# The electron affinity, band gap and mean nearest-neighbour distance of films that contain tellurium

Here we collect the electron affinity, band gap and mean nearest-neighbour distance of 9 films that contain tellurium. Every value was calculated with AM05, using SIESTA.

| crystal | crystal structure | film | electron affinity (eV) | band gap (eV) | mean nearest-neighbour distance (Å) |
|---|---|---|---|---|---|
| PtTe2(10-10) | CdI2 type | 3.5 Å | 4.230 | 0.5 | 2.653 |
| MgTe(10-10) | NiAs type | 11.0 Å | 4.164 | 1.4 | 2.940 |
| Cd3TeSeS(010) | Cm | 8.7 Å | 3.993 | 1.7 | 2.578 |
| CdHgTeSe(11-20) | R3m | 6.7 Å | 3.917 | 1.2 | 2.669 |
| Hg2TeS(11-20) | R3m | 6.6 Å | 3.867 | 1.2 | 2.589 |
| Zn5TeSe2S2(100) | I-4m2 | 8.1 Å | 3.361 | 1.8 | 2.388 |
| KInTe2(101) | I4/mcm | 8.5 Å | 3.218 | 1.3 | 2.955 |
| HgCdTe2(11-20) | P3m1 | 4.6 Å | 3.049 | 2.3 | 2.760 |
| ZnTe(11-20) | wurtzite | 6.4 Å | 3.035 | 2.3 | 2.611 |

If you sort the crystals by band gap, the electron affinity generally falls as you go, if not at every single step. Not all crystals follow this pattern. The band gap is larger for MgTe(10-10) (1.4 eV) than for Hg2TeS(11-20) (1.2 eV), whereas the electron affinity of MgTe(10-10) (4.164 eV) is larger than that of Hg2TeS(11-20) (3.867 eV). Comparing Cd3TeSeS(010) with KInTe2(101) gives a further exception. Although Cd3TeSeS(010) has the larger band gap of the two (1.7 eV versus 1.3 eV), its electron affinity is larger: 3.993 eV for Cd3TeSeS(010) and 3.218 eV for KInTe2(101).